Crystals of two elements: shear modulus, minimum optical phonon frequency and longitudinal speed of sound

This table gives calculated shear modulus, minimum optical phonon frequency and longitudinal speed of sound for 14 crystals of two elements. The calculations used SevenNet-l3i5 and were run in SevenNet 0.13.0.

\begin{tabular}{lrrrr}
\hline
crystal & structure & shear modulus (GPa) & min. optical phonon at Γ (cm⁻¹) & longitudinal speed of sound (km/s) \\
\hline
MoN & wurtzite & 46.19 & 47.6 & 6.4 \\
Al6Co & I4/mmm & 27.59 & 45.1 & 6.4 \\
Ti3Ru5 & Im-3m & 67.84 & 75.2 & 6.1 \\
Al2Mo & Cmmm & 42.86 & 107.8 & 6.0 \\
NbAs & I4\_1md & 71.41 & 129.0 & 5.9 \\
TiMo7 & Cmmm & 36.30 & 27.1 & 5.6 \\
Co2Ir & P-3m1 & 111.80 & 67.1 & 5.5 \\
Ni4Pd & C2/m & 59.77 & 113.0 & 5.3 \\
SiGe3 & P-4m2 & 33.35 & 101.0 & 5.1 \\
Ni2Cu3 & C2/m & 55.77 & 126.4 & 5.1 \\
RuSi & P2\_13 & 57.76 & 122.9 & 5.0 \\
PtSi4 & Ccce & 29.60 & 81.0 & 4.9 \\
MnCu3 & Cu3Au type & 39.98 & 165.4 & 4.8 \\
Ti2Ni & antifluorite & 12.26 & 195.4 & 4.4 \\
\hline
\end{tabular}

Where the minimum optical phonon frequency is higher, the longitudinal speed of sound is usually lower. The tendency does not hold for NbAs and PtSi4. With 129.0 cm⁻¹, NbAs has a higher minimum optical phonon frequency than PtSi4 (81.0 cm⁻¹), while its longitudinal speed of sound, 5.9 km/s, is higher than that of PtSi4 (4.9 km/s). The range of minimum optical phonon frequency runs from 27.1 cm⁻¹ for TiMo7 up to 195.4 cm⁻¹ for Ti2Ni.